**A computational survey of formation energy and band gap in crystals of three elements**

Using the unnamed code at the r2SCAN+D3(BJ) level, we have calculated the formation energy and band gap of 10 crystals of three elements. The results are collected in the table below.

```
crystal    structure  formation energy (eV/atom)  band gap (eV)
Pt3Te4Se2         R3                       -0.42           0.00
WSiO4           Cmmm                       -2.42           0.00
Y3Sc4N7         C2/m                       -2.12           0.42
InBiS3           R3m                       -0.65           1.49
TiSiO4          Cmmm                       -3.08           1.50
Ga3InS4         P3m1                       -0.79           1.76
ScAgO2          R-3m                       -2.52           2.53
H3C4O         P2_1/c                       -0.17           2.93
Hf3TiO8         Pmm2                       -3.63           3.08
Mg6Se5S           R3                       -1.51           3.50
```

For the crystals listed, knowledge of the band gap gives little indication of the formation energy. Averaged over the 5 crystals that contain oxygen, the formation energy is -2.36 eV/atom. For the other crystals the mean is -1.10 eV/atom.